**The band gaps of crystals of space group P-1**

In this example, GPAW and HSE06@PBE were used to calculate the band gaps for 10 crystals of space group P-1, and the results are collected in the table below. For the geometry, the structures were taken as relaxed earlier with PBE+D3(BJ). Only the mean atomic mass is not calculated here. It is simply derived from the formula of each crystal.

```
crystal      band gap (eV)  mean atomic mass (u)
NaH4C3N3O4             6.2                 11.27
RbBH8O7                6.2                 12.73
Mg2BrCl3               6.3                 39.14
AlInAg2Cl8             3.4                 53.43
ZrHfCl8                5.2                 55.33
ZrBr2Cl2               4.3                 64.39
SbI3Cl8                1.8                 65.51
LiAgAu2Cl8             2.1                 66.03
Re3S4Cl                1.9                 90.29
Re3Te2Se2Br            1.2                131.46
```

Among these crystals, Mg2BrCl3 has the largest band gap (6.3 eV). The smallest value, 1.2 eV, is found for Re3Te2Se2Br. One trend stands out: when the band gap is larger, the mean atomic mass is in most cases lower. Looking closely, Mg2BrCl3 and NaH4C3N3O4 do not fit the pattern. The band gap is 6.3 eV for Mg2BrCl3 and 6.2 eV for NaH4C3N3O4, while the mean atomic mass is 39.14 u for Mg2BrCl3 and 11.27 u for NaH4C3N3O4, so the mean atomic mass of Mg2BrCl3 is higher.